### Values of density and lattice parameter c in crystals of space group P4mm that contain arsenic

For 6 crystals of space group P4mm that contain arsenic I have put together the density and lattice parameter c below. None of these numbers are measured. They come from PBE calculations run in GPAW 26.7.0. As a rule, PBE gives slightly too large volumes, and the densities are correspondingly a bit too low.

| crystal | density (g/cm³) | c (Å) |
|---|---|---|
| Cu2SnAsP | 5.8 | 7.1078 |
| Ca2In2SbAs | 4.7 | 6.9523 |
| Ca2Li2SbAs | 2.7 | 5.2163 |
| Cu2PbAsP | 6.8 | 7.4197 |
| Cu2GeAsP | 5.6 | 6.8106 |
| Cu2SiAsP | 5.2 | 6.6114 |

As a rough guide, the crystals whose lattice parameter c is larger are mostly also the ones whose density is higher. An example that does not fit is Ca2In2SbAs, whose lattice parameter c of 6.9523 Å is larger than the 6.8106 Å of Cu2GeAsP, while its density, at 4.7 g/cm³, is lower than the 5.6 g/cm³ of Cu2GeAsP. The lattice parameter c is largest for Cu2PbAsP (7.4197 Å) and smallest for Ca2Li2SbAs (5.2163 Å).